# Comparing point defects in crystals that contain rubidium by maximum shift of a host atom and maximum gap near the Fermi level

Each row of the table is one of 11 point defects in crystals that contain rubidium, with its maximum shift of a host atom and maximum gap near the Fermi level as obtained from PBEsol calculations in Quantum ESPRESSO.

```
crystal     crystal structure                                                                 defect  max. shift of a host atom (Å)  max. gap near the Fermi level (eV)
Rb2KTaO8                I-42m                              O vacancy (site 2 of 2), cell of 23 atoms                          0.967                               3.169
RbH                 rock salt                                      Cu interstitial, cell of 33 atoms                          0.878                               1.725
Rb4TiPtF12              P-3m1                                       F interstitial, cell of 37 atoms                          0.769                               2.551
CsRb3H4                 Pm-3m                                      Rb interstitial, cell of 33 atoms                          0.706                               2.295
RbCdF3       cubic perovskite                                      Cd interstitial, cell of 41 atoms                          0.668                               1.884
Rb4TiSe4                P-43m                                      Rb interstitial, cell of 37 atoms                          0.547                               2.251
RbLaAu4O8                 I-4                              O vacancy (site 2 of 2), cell of 27 atoms                          0.433                               0.950
CsRbO            half-Heusler  Rb vacancy, −0.5% biaxial strain in the (001) plane, cell of 23 atoms                          0.278                               1.641
CsRbNaScF6              F-43m                                           Na vacancy, cell of 39 atoms                          0.167                               7.157
RbAu                CsCl type                                           Au vacancy, cell of 31 atoms                          0.093                               0.424
RbMgF3               P6_3/mmc                             Rb vacancy (site 1 of 2), cell of 29 atoms                          0.068                               6.953
```

Knowing the maximum shift of a host atom of a crystal in this set says little about its maximum gap near the Fermi level. The two ends of the maximum shift of a host atom column are the O vacancy in Rb2KTaO8, whose value of 0.967 Å is the largest, and the Rb vacancy in RbMgF3, whose value of 0.068 Å is the smallest.